# Computed mean nearest-neighbour distance and density of crystals of three elements

This page collects the mean nearest-neighbour distance and density of 9 crystals of three elements, as calculated with PBE in CP2K 2026.2. The mean atomic mass depends only on the formula, so it is not an outcome of the calculations.

| crystal | structure | mean atomic mass (u) | mean nearest-neighbour distance (Å) | density (g/cm³) |
|---|---|---|---|---|
| B5SbN6 | P3m1 | 21.7 | 1.641 | 4.808 |
| HfV3Si8 | Amm2 | 46.3 | 2.478 | 5.483 |
| Y2ZnCu | Heusler | 76.7 | 3.066 | 5.739 |
| CaCo2Ge2 | I4/mmm | 60.6 | 2.502 | 6.091 |
| Ag3BO3 | R-3c | 54.6 | 1.720 | 6.223 |
| Ge3PbO8 | Cmmm | 46.1 | 1.951 | 6.889 |
| Zr2Nb4C3 | P-3m1 | 65.6 | 2.219 | 7.233 |
| ZnHgSb | P4/nmm | 129.2 | 2.961 | 8.008 |
| PdPtGe2 | Pmc2_1 | 111.7 | 2.522 | 10.961 |

Broadly speaking, crystals whose mean nearest-neighbour distance is larger mostly have a higher mean atomic mass too. One exception is HfV3Si8 against Ag3BO3: HfV3Si8 has the larger mean nearest-neighbour distance (2.478 Å against 1.720 Å), yet its mean atomic mass is lower, at 46.3 u compared with 54.6 u.